Table of band gaps for crystals that contain scandium

For 12 crystals that contain scandium, we calculated the band gaps with PBE, using FLEUR MaX-R8.1, and gathered the results in the table. The structures themselves were not relaxed in these calculations. That step had been done earlier with PBEsol. The mean atomic mass is not a calculated result. It follows directly from each crystal's formula.

| crystal | mean atomic mass (u) | band gap (eV) |
|---|---|---|
| ScGaAs2 (R-3m) | 66.13 | 0.0 |
| Sc2NbVAl4Sb4 (C222) | 69.06 | 0.0 |
| ScCu2 (I4/mmm) | 57.35 | 0.0 |
| Y2ScGaN4 (R3m) | 43.56 | 0.6 |
| YSc2InN4 (Cmme) | 43.71 | 0.7 |
| Y2ScInN4 (R3m) | 49.20 | 0.9 |
| YScAl2N4 (P1) | 30.48 | 1.0 |
| ScGaN2 (P-4m2) | 35.67 | 2.0 |
| Lu2ScAlO6 (P4/mmm) | 51.79 | 2.7 |
| LaScO3 (P3m1) | 46.37 | 3.6 |
| NaScO2 (R-3m) | 24.99 | 4.1 |
| ScAlO3 (R32) | 23.99 | 4.4 |

There is a clear tendency here for a larger band gap to come with a lower mean atomic mass. Lu2ScAlO6 and Y2ScGaN4 go against this trend. Lu2ScAlO6 has the larger band gap (2.7 eV against 0.6 eV), yet its mean atomic mass is higher, at 51.79 u against 43.56 u. The same thing happens with LaScO3 and YScAl2N4. With 3.6 eV, LaScO3 has the larger band gap of the two (YScAl2N4 has 1.0 eV), and still its mean atomic mass is higher, at 46.37 u against 30.48 u for YScAl2N4. Among the 4 crystals that contain oxygen, the mean band gap is 3.7 eV. The remaining crystals average 0.7 eV.